Calculated volume per atom, density and band gap of crystals of space group Immm

This section reports the volume per atom, density and band gap of 9 crystals of space group Immm. The values were computed at the optB88-vdW level using CP2K. Unlike the other columns, the mean atomic mass comes from the formula alone.

| crystal | volume per atom (Å³) | mean atomic mass (u) | density (g/cm³) | band gap (eV) |
|---|---|---|---|---|
| Ba3SrSb2 | 43.0 | 124 | 4.8 | 0.00 |
| K2PdSe2 | 27.1 | 69 | 4.2 | 0.72 |
| K2PdS2 | 24.1 | 50 | 3.4 | 0.99 |
| Ta3Nb2Si5 | 17.2 | 87 | 8.4 | 0.00 |
| K2PdO2 | 16.3 | 43 | 4.4 | 1.40 |
| Zr3CN2 | 12.6 | 52 | 6.9 | 0.00 |
| AlIn2N3 | 11.8 | 50 | 7.0 | 0.56 |
| Ta3Nb2C5 | 11.2 | 79 | 11.7 | 0.00 |
| AlGa2N3 | 9.4 | 35 | 6.1 | 0.87 |

A higher mean atomic mass usually goes together with a smaller band gap in this table. The tendency does not hold for K2PdSe2 and Zr3CN2. Of the two, K2PdSe2 has the higher mean atomic mass, at 69 u compared with 52 u. Its band gap, however, is larger: 0.72 eV compared with 0.00 eV. Averaged over the 3 crystals that contain potassium, the band gap is 1.04 eV. The remaining crystals average 0.24 eV.